Minimum direct gap and ionisation energy for films with (110) faces that contain tin

Below are the minimum direct gap and ionisation energy of 11 films with (110) faces that contain tin. These were computed, not measured. We used PBE as run in SIESTA.

```
crystal,crystal structure,film,minimum direct gap (eV),ionisation energy (eV)
Sn4PbTe4Se(110),I4mm,12.8 Å,0.56,4.220
SnPb2S3(110),I4/mmm,6.0 Å,1.46,4.345
GeSn(110),zinc blende,"11.0 Å, H-capped",0.37,4.428
SiSn(110),zinc blende,"10.6 Å, H-capped",1.21,4.533
ZnSnSbAs(110),–,"9 Å, As at the surface",0.60,4.592
ZnSnSbP(110),–,"9 Å, P at the surface",0.55,4.739
TiSnSe4(110),Imma,5.3 Å,0.48,5.465
Cs2SnI4Br2(110),Imm2,13.7 Å,0.66,5.660
TiSnS4(110),Imma,5.1 Å,0.56,5.984
HfSnS4(110),–,"8 Å, S at the surface",0.78,6.081
HfSnO4(110),C2/m,11.3 Å,2.06,7.065
```

Knowing the minimum direct gap did not help to predict the ionisation energy here. The two were not clearly related. Of all the crystals, HfSnO4(110) reached the highest ionisation energy: 7.065 eV. Sn4PbTe4Se(110) had the lowest ionisation energy: 4.220 eV. ZnSnSbP(110) and TiSnS4(110) had nearly the same minimum direct gap, 0.55 eV and 0.56 eV. Their ionisation energy differed clearly: 4.739 eV against 5.984 eV.